The table lists the band gap and surface energy of 8 films with (010) faces that contain sulfur. All values were calculated with PBE in the unnamed code.

```
crystal           crystal structure    film  band gap (eV)  surface energy (J/m²)
CoMo2S4(010)                   C2/m   8.0 Å            0.0                    0.9
Ag2S(010)                      Cmcm   7.4 Å            1.8                    0.1
Zn4Te2SeS(010)                   Cm   8.3 Å            1.9                    0.2
Zn2Cd3S5(010)                    Cm   4.0 Å            2.3                    0.3
MgCd4Te4S(010)                   Cm   9.1 Å            1.6                    0.2
NaY2ScS4(010)                  C2/m   7.7 Å            0.0                    0.9
SrLiSbS3(010)                P2_1/c  12.4 Å            1.1                    0.6
ZnBe3TeSe2S(010)                 Cm  15.2 Å            1.7                    0.6
```

Where the band gap is larger, the surface energy is mostly lower. Zn2Cd3S5(010) and Ag2S(010) do not fit the tendency. The band gap is 2.3 eV for Zn2Cd3S5(010) and 1.8 eV for Ag2S(010). The surface energy is 0.3 J/m² for Zn2Cd3S5(010) and 0.1 J/m² for Ag2S(010), so the surface energy of Zn2Cd3S5(010) is higher.